# Table of formation energy and maximum atomic spin moment for crystals that contain sulfur

The 9 crystals that contain sulfur in this table are compared by formation energy and maximum atomic spin moment. The calculations used PBE and were run in VASP. The mean atomic mass is obtained from the formula alone and is not an outcome of the calculations.

| crystal | structure | formation energy (eV/atom) | mean atomic mass (u) | max. spin moment of an atom (μB) |
|---|---|---|---|---|
| Mn4Te2SeS | R3m | -0.213 | 73.25 | 4.38 |
| GdTiSO2 | P4/mmm | -2.438 | 53.84 | 6.59 |
| ScInFeS4 | Imma | -0.906 | 49.12 | 3.28 |
| MnZn4S5 | P6_3mc | -0.744 | 47.68 | 4.29 |
| NiCu2S3 | P-6m2 | -0.183 | 46.99 | 0.24 |
| NbMn2AlS6 | R3 | -0.768 | 42.21 | 3.85 |
| V3GeS4O | P-6m2 | -0.561 | 41.08 | 1.97 |
| Cr4AlCuS8 | F-43m | -0.764 | 39.64 | 2.90 |
| Ni3SO6 | R3 | -0.662 | 30.41 | 1.59 |

GdTiSO2 has the largest maximum atomic spin moment in the table (6.59 μB). The smallest maximum atomic spin moment is found for NiCu2S3 (0.24 μB). Crystals with a larger maximum atomic spin moment tend to have a higher mean atomic mass. Cr4AlCuS8 and NiCu2S3 run against this tendency. Although the maximum atomic spin moment of Cr4AlCuS8 is larger, 2.90 μB as against 0.24 μB, its mean atomic mass (39.64 u) is lower than that of NiCu2S3 (46.99 u). Calculations of this kind do not show whether all of these crystals can be made. Some of them exist only on paper.